Minimum direct gap, density and volume per atom for crystals that contain oxygen

The table lists the minimum direct gap, density and volume per atom of 11 crystals that contain oxygen, calculated with rev-vdW-DF2 in CP2K 2026.2. Only the mean atomic mass is not a calculated value. It is derived from the formula.

```
crystal,minimum direct gap (eV),density (g/cm³),mean atomic mass (u),volume per atom (Å³)
HfSnO4 (Cmmm),2.2,7.940,60.20,12.6
RbLuO2 (R-3m),0.3,6.520,73.11,18.6
SnO2 (P4_2/mnm),0.4,6.551,50.24,12.7
Nb2O5 (Pmmn),2.8,4.443,37.97,14.2
Li2SiO3 (Cmc2_1),5.4,2.499,14.99,10.0
ZrSiO4 (Cmmm),1.4,4.841,30.55,10.5
Ba2HfO4 (I4/mmm),3.6,7.355,73.88,16.7
PbTiO3 (P4mm),2.4,7.617,60.61,13.2
K2TaNbO6 (P4/mmm),1.9,5.789,44.80,12.9
LiAlO2 (R-3m),6.4,3.341,16.48,8.2
Sr2TaInO6 (Fm-3m),4.0,6.788,56.70,13.9
```

Of all entries, HfSnO4 reaches the highest density with 7.940 g/cm³, while Li2SiO3 stays at 2.499 g/cm³, the lowest value listed. Sorting by density roughly sorts by mean atomic mass too: a higher density mostly goes with a higher mean atomic mass.

An exception appears with HfSnO4, whose density of 7.940 g/cm³ exceeds that of RbLuO2 (6.520 g/cm³). Its mean atomic mass, 60.20 u, is nevertheless lower than that of RbLuO2, 73.11 u. Density equals mean atomic mass divided by volume per atom. The atoms of RbLuO2 are heavier than those of HfSnO4, but they also occupy more space, 18.6 Å³ against 12.6 Å³, which makes RbLuO2 the less dense of the two.